The data cover 10 films with (110) faces that contain nitrogen. For each one the table gives the mean nearest-neighbour distance, density of states near the Fermi level and surface energy. We calculated them with PBE, using VASP 6.6.1.

```
crystal,crystal structure,film,mean nearest-neighbour distance (Å),DOS within 0.2 eV of the Fermi level (states/eV per atom),surface energy (J/m²)
TiN(110),rock salt,10.5 Å,2.0597,0.5,2.642
V2CN(110),P4/mmm,4.1 Å,1.9889,1.0,1.176
MoN(110),I4/mmm,8.0 Å,2.0147,0.5,1.608
HfTiN2(110),P4/mmm,6.6 Å,2.1384,0.4,1.316
Ti2CN(110),P4/mmm,4.3 Å,2.0769,0.4,1.542
BaMg2N2(110),P2/m,5.4 Å,2.1598,0.1,-0.006
ZrTiN2(110),P4/mmm,8.9 Å,2.1297,0.5,1.228
ZrInCN(110),P4/mmm,7.0 Å,2.2459,0.3,0.895
Zr5CN4(110),I4/mmm,9.2 Å,2.2101,0.3,1.393
SrN2(110),I4/mmm,13.6 Å,1.6770,0.6,0.353
```

- The density of states near the Fermi level is highest for V2CN(110) and lowest for BaMg2N2(110). The values are 1.0 states/eV per atom and 0.1 states/eV per atom.
- In most cases, the density of states near the Fermi level is lower where the mean nearest-neighbour distance is larger. This is a tendency, not a rule.
- The trend does not hold for ZrInCN(110) and BaMg2N2(110). Mean nearest-neighbour distance: 2.2459 Å for ZrInCN(110), 2.1598 Å for BaMg2N2(110). Density of states near the Fermi level: 0.3 states/eV per atom for ZrInCN(110), 0.1 states/eV per atom for BaMg2N2(110). So ZrInCN(110) has the larger mean nearest-neighbour distance, but its density of states near the Fermi level is higher.